Volume per atom and density of crystals that contain selenium

For 11 crystals that contain selenium, the volume per atom and density given here were calculated with PBEsol, using Quantum ESPRESSO 7.5. Unlike the other columns, the mean atomic mass comes from the formula alone and not from the calculations.

```
crystal	volume per atom (Å³)	mean atomic mass (u)	density (g/cm³)
FeNiSe2 (P-3m1)	14.25	68	7.94
Hg4TeSe2S (Pm)	29.43	140	7.90
Hg7Se2S5 (I-4m2)	26.43	123	7.73
Cd4Se3S (Pm-3m)	21.51	90	6.93
Cd5Se4S (Immm)	21.84	91	6.92
HgCdSe2 (Pmn2_1)	28.61	118	6.83
Cu4TeSeS2 (P-6m2)	16.15	66	6.75
KLaHf2Se6 (P4/mmm)	27.21	101	6.16
InCdSbSe (R3m)	31.40	107	5.66
Al2GaInSe6 (Pm)	25.78	71	4.59
Zn6SeS5 (P3m1)	19.66	53	4.44
```

The mean atomic mass and the volume per atom tend to rise together: a higher mean atomic mass usually comes with a larger volume per atom. FeNiSe2 goes against this trend. Its mean atomic mass is higher than that of Zn6SeS5, 68 u against 53 u. Yet its volume per atom is smaller, 14.25 Å³ against 19.66 Å³. The 3 crystals that contain mercury have a mean volume per atom of 28.16 Å³, and the others one of 22.23 Å³. Of all entries, FeNiSe2 has the smallest volume per atom at 14.25 Å³, and InCdSbSe the largest at 31.40 Å³.